GPAW 26.7.0 calculations with r2SCAN give the density of states near the Fermi level, shear modulus and lattice parameter a listed here for 13 crystals with the Heusler structure.

| crystal | DOS within 0.2 eV of the Fermi level (states/eV per atom) | shear modulus (GPa) | a (Å) |
|---|---|---|---|
| LiAl2Rh | 0.4 | 64.2 | 6.010 |
| Li2CdPb | 0.3 | 17.3 | 6.805 |
| Sc2ZnPd | 0.6 | 41.7 | 6.633 |
| NbAlRu2 | 0.0 | 133.3 | 6.161 |
| LiGa2Ni | 0.2 | 55.8 | 5.848 |
| MnCo2Ge | 0.3 | 107.9 | 5.697 |
| LiNi2Sn | 0.6 | 28.6 | 5.948 |
| Li2InAg | 0.3 | 19.1 | 6.467 |
| Li2CdSi | 0.3 | 17.6 | 6.319 |
| Li2CdGe | 0.3 | 18.6 | 6.396 |
| LiGa2Rh | 0.4 | 41.9 | 6.017 |
| LiCrRu2 | 0.8 | 82.6 | 5.801 |
| Mg2MnIn | 0.5 | 17.5 | 6.868 |

Crystals with a higher shear modulus mostly have a smaller lattice parameter a. An exception: NbAlRu2 has a higher shear modulus than LiGa2Ni (133.3 GPa against 55.8 GPa), while its lattice parameter a is larger (6.161 Å against 5.848 Å). The tendency also fails for Sc2ZnPd and Li2CdSi. With 41.7 GPa against 17.6 GPa, Sc2ZnPd has the higher shear modulus, while its lattice parameter a is larger: 6.633 Å against 6.319 Å.